Computed mean nearest-neighbour distance, work function and surface energy of films with (010) faces that contain tungsten

The table lists 6 films with (010) faces that contain tungsten together with their mean nearest-neighbour distance, work function and surface energy, calculated with r2SCAN in GPAW.

| crystal | crystal structure | film | mean nearest-neighbour distance (Å) | work function (eV) | surface energy (J/m²) |
|---|---|---|---|---|---|
| WMo(010) | Cmme | 8.9 Å | 2.669 | 4.7 | 3.2 |
| WMoSi3Ge(010) | Amm2 | 6.8 Å | 2.538 | 4.3 | 2.2 |
| ReW3(010) | Immm | 8.9 Å | 2.663 | 4.9 | 3.4 |
| NbW(010) | Cmmm | 6.8 Å | 2.747 | 4.7 | 2.9 |
| WMoSi4(010) | Cmmm | 11.7 Å | 2.545 | 4.5 | 2.5 |
| W2Si3Ge(010) | Amm2 | 4.6 Å | 2.536 | 4.5 | 2.2 |

The work function ranges from 4.3 eV for WMoSi3Ge(010) to 4.9 eV for ReW3(010). Crystals with a higher surface energy tend to have a larger work function as well. Averaged over the 3 crystals that contain silicon, the work function is 4.4 eV, compared with 4.8 eV for the others.